This table gives calculated degree of spin polarisation near the Fermi level, net spin moment per atom and volume per atom for 11 crystals of space group P2/m. The method is PBE, and the program is VASP. Densities from PBE are usually slightly too low, because its volumes come out slightly larger than measured.

| crystal | degree of spin polarisation (%) | net moment per atom (μB) | volume per atom (Å³) |
|---|---|---|---|
| Co3PtTe4 | 4.88 | 0.1 | 18.9 |
| Mn5Pd3Pt2 | 35.97 | 2.2 | 15.2 |
| MnFe3 | 46.49 | 1.8 | 11.2 |
| CoCu3Au2 | 52.24 | 0.3 | 13.9 |
| MnFe2Pd3 | 52.37 | 1.8 | 14.2 |
| Fe2CoCu | 56.25 | 1.7 | 11.6 |
| Fe2NiPt | 58.61 | 1.6 | 12.8 |
| Fe2Co2NiPd3 | 69.59 | 1.4 | 13.0 |
| Fe2CoPd | 70.28 | 1.9 | 12.7 |
| NaLiNi2O4 | 94.22 | 0.2 | 9.4 |
| Li2VGaO4 | 100.00 | 0.2 | 9.2 |

The largest volume per atom belongs to Co3PtTe4 (18.9 Å³), the smallest volume per atom to Li2VGaO4 (9.2 Å³). There is a tendency for the degree of spin polarisation near the Fermi level to be lower in crystals whose volume per atom is larger. The tendency does not hold for Fe2Co2NiPd3 and MnFe3. The volume per atom of Fe2Co2NiPd3 is larger (13.0 Å³ against 11.2 Å³), but its degree of spin polarisation near the Fermi level is higher (69.59 % against 46.49 %). The 3 crystals that contain platinum have a mean volume per atom of 15.6 Å³, the others one of 11.9 Å³.